# Effective hole mass and band gap of crystals that contain calcium

We ran mBJ calculations in VASP on 6 crystals that contain calcium, and what you see in the table are the resulting effective hole mass and band gap. One thing to keep in mind: the structures were relaxed beforehand with a different method, PBE. You get the mean atomic mass straight from the formula, so it isn't a calculated result.

```
crystal,hole mass (mₑ),band gap (eV),mean atomic mass (u)
CaTi2PbO6 (I4mm),0.92,2.7,44
Ca4SnPbO8 (P2/m),3.11,3.1,44
CaYGaO4 (I4mm),1.71,5.1,38
Na2CaIN (P4/mmm),0.79,1.4,45
CaYScO4 (I4mm),1.69,4.7,34
CaZnCd2O4 (Cm),1.24,2.4,49
```

For effective hole mass, the two ends are Ca4SnPbO8 at 3.11 mₑ and Na2CaIN at 0.79 mₑ. So effective hole mass and band gap tend to rise together, and a larger effective hole mass generally means a larger band gap. Not every crystal fits, though. Ca4SnPbO8 has an effective hole mass of 3.11 mₑ against 1.71 mₑ for CaYGaO4, but its band gap, at 3.1 eV, is smaller than the 5.1 eV of CaYGaO4.